# Results: formation energy and electronic permittivity of crystals of three elements

The table below lists the formation energy and electronic permittivity of 11 crystals of three elements, as calculated with PBE in the unnamed code.

```
crystal   structure  formation energy (eV/atom)  electronic relative permittivity
Cs2SnF6       P-3m1                       −2.76                               2.2
Cs2PtF6       P-3m1                       −2.18                               2.4
Ag2PtF6       P-3m1                       −1.20                               3.7
KInSe2        I-42d                       −0.89                               5.2
In4BrCl3         Cm                       −0.83                               5.9
ZrP2S6       P4_2/m                       −0.69                               6.1
InPbI3         Cmcm                       −0.70                               6.7
YGa2N3         P3m1                       −0.61                               7.2
Zr3Si3N8       Imm2                       −0.96                               7.8
AlInP2          R3m                       −0.41                               9.4
AlInP2        P-4m2                       −0.42                               9.4
```

A broad positive relation between electronic permittivity and formation energy is observed: a higher electronic permittivity mostly goes with a higher formation energy. This does not hold for Zr3Si3N8 compared with ZrP2S6. With a higher electronic permittivity, 7.8 versus 6.1, Zr3Si3N8 nonetheless has a lower formation energy, −0.96 eV/atom versus −0.69 eV/atom.